Volume per atom, longitudinal speed of sound and elastic constant C13 computed for crystals of space group P-3m1 that contain platinum

The table lists the volume per atom, longitudinal speed of sound and elastic constant C13 of 10 crystals of space group P-3m1 that contain platinum, calculated with MACE-MPA-0 in MACE 0.3.16.

| crystal | volume per atom (Å³) | longitudinal speed of sound (km/s) | C13 (GPa) |
|---|---|---|---|
| PtSn3Te8 | 29.8 | 2.7 | 35.12 |
| Pt3SnTe8 | 27.0 | 3.1 | 39.85 |
| PdPtTe2 | 22.5 | 3.6 | 84.80 |
| Au2PtSnO4 | 15.3 | 3.5 | 88.60 |
| TiAl3Pt2 | 15.6 | 4.4 | 91.02 |
| Cu5Pt | 12.9 | 4.6 | 92.90 |
| Cu2Pt3 | 15.4 | 3.4 | 99.12 |
| NiCu3Pt2 | 13.4 | 4.5 | 112.55 |
| Fe3Co2Pt | 12.6 | 5.3 | 124.91 |
| PtRu5 | 14.3 | 6.4 | 144.52 |

PtRu5 has the highest elastic constant C13 in the table, 144.52 GPa, and PtSn3Te8 has the lowest elastic constant C13, 35.12 GPa. Compared pair by pair, the crystal whose longitudinal speed of sound is higher usually has the higher elastic constant C13 too. PdPtTe2 and Cu2Pt3 run counter to this tendency. The longitudinal speed of sound of PdPtTe2 (3.6 km/s) exceeds that of Cu2Pt3 (3.4 km/s), whereas the elastic constant C13 of PdPtTe2 (84.80 GPa) is lower than that of Cu2Pt3 (99.12 GPa). The mean elastic constant C13 is 53.26 GPa among the 3 crystals that contain tellurium and 107.66 GPa among the rest.